Table of mean nearest-neighbour distance, elastic constant C13 and elastic constant C44 for crystals of space group R-3c that contain oxygen

In the table, 13 crystals of space group R-3c that contain oxygen are given with their mean nearest-neighbour distance, elastic constant C13 and elastic constant C44, which were obtained from SevenNet-0 calculations in SevenNet 0.13.0.

| crystal | mean nearest-neighbour distance (Å) | C13 (GPa) | C44 (GPa) |
|---|---|---|---|
| CuOsO3 | 1.936 | 170.19 | 44 |
| LuYO3 | 2.187 | 67.14 | 42 |
| Y2O3 | 2.253 | 92.46 | 62 |
| CuBiO3 | 1.953 | 69.74 | 40 |
| TiZnO3 | 1.960 | 129.97 | 80 |
| ScInO3 | 2.073 | 85.64 | 52 |
| LiBiO3 | 1.974 | 66.37 | 59 |
| Rb3CuO2 | 2.365 | 18.35 | 3 |
| Ca4HfO6 | 2.187 | 47.39 | 42 |
| LaAlO3 | 2.036 | 94.64 | 85 |
| Rb3AgO2 | 2.463 | 15.21 | 1 |
| AlInO3 | 1.967 | 83.88 | 71 |
| Ni2O3 | 1.970 | 103.37 | 23 |

Of all crystals in the table, CuOsO3 has the smallest mean nearest-neighbour distance (1.936 Å) and Rb3AgO2 the largest (2.463 Å). Elastic constant C13 and mean nearest-neighbour distance tend to run in opposite directions: where the elastic constant C13 is higher, the mean nearest-neighbour distance is mostly smaller. This does not hold for every pair. Y2O3 has a higher elastic constant C13 than LiBiO3 (92.46 GPa against 66.37 GPa), but a larger mean nearest-neighbour distance (2.253 Å against 1.974 Å).